# Density, mean nearest-neighbour distance and density of states near the Fermi level for a set of crystals of space group P-6m2

We calculate the density, mean nearest-neighbour distance and density of states near the Fermi level of 12 crystals of space group P-6m2. We use LDA and run the calculations in SIESTA. The table below shows the results. Mean atomic mass is a property of the formula. It is not an output of the calculations.

```
crystal	density (g/cm³)	mean nearest-neighbour distance (Å)	DOS within 0.2 eV of the Fermi level (states/eV per atom)	mean atomic mass (u)
V3Pt2Re3	16.52	2.63	1.159	137.7
MnFe3	9.52	2.37	1.140	55.6
WMoSb2I2	9.31	2.78	0.920	129.5
WPF	9.15	2.38	0.855	77.9
NbBi2SbBr2	8.69	3.00	0.541	132.1
VInP2Br2	4.91	2.59	0.533	64.6
NiCu3	9.79	2.45	0.500	62.3
NbWSe4	8.07	2.56	0.466	98.8
TaMoSe4	8.16	2.55	0.445	98.8
TaMoS4	6.38	2.42	0.388	67.5
InCu6Sn	9.54	2.56	0.285	76.9
Sn2SbI	6.24	3.13	0.168	121.5
```

The table shows a trend. The mean atomic mass is usually higher in crystals whose mean nearest-neighbour distance is larger. An exception is VInP2Br2 against WPF. Its mean nearest-neighbour distance is larger (2.59 Å against 2.38 Å), yet its mean atomic mass is lower (64.6 u against 77.9 u). We see the same break with Sn2SbI and V3Pt2Re3. For Sn2SbI, the mean nearest-neighbour distance is 3.13 Å and the mean atomic mass is 121.5 u. For V3Pt2Re3, the mean nearest-neighbour distance is 2.63 Å and the mean atomic mass is 137.7 u. So Sn2SbI has the larger mean nearest-neighbour distance, yet its mean atomic mass is lower. The mean nearest-neighbour distance of Sn2SbI is 3.13 Å. This is the largest value here. The smallest value belongs to MnFe3, at 2.37 Å. Compare VInP2Br2 with NbWSe4. The mean nearest-neighbour distance is almost equal (2.59 Å and 2.56 Å). The mean atomic mass is not (64.6 u and 98.8 u).